The 8 crystals that contain beryllium in the table below are compared by their band gap, transverse speed of sound and linear thermal expansion coefficient at 300 K, which were computed with VASP 6.6.1 at the LDA level.

```
crystal     structure  band gap (eV)  transverse speed of sound (km/s)  linear thermal expansion at 300 K (×10⁻⁶/K)
Be5Co           F-43m            0.0                              6.26                                           10
Be5Pd           F-43m            0.0                              5.46                                           10
Be5Pt           F-43m            0.2                              4.76                                            9
BeSe      zinc blende            2.4                              3.56                                            7
ZnBe3Se4        P-43m            2.5                              3.15                                            7
BePd        CsCl type            0.0                              2.90                                           10
ZnBeSe2         P-4m2            2.4                              2.83                                            7
Zn3BeSe4        P-43m            1.9                              2.54                                            7
```

Taking only the 4 crystals that contain selenium, the mean band gap is 2.3 eV, while for the remaining crystals it is 0.1 eV. In most cases, the crystals with a larger linear thermal expansion coefficient at 300 K are the ones whose band gap is smaller, so the two properties tend to change in opposite directions.

Compared with measurements, band gaps obtained with LDA are generally too small.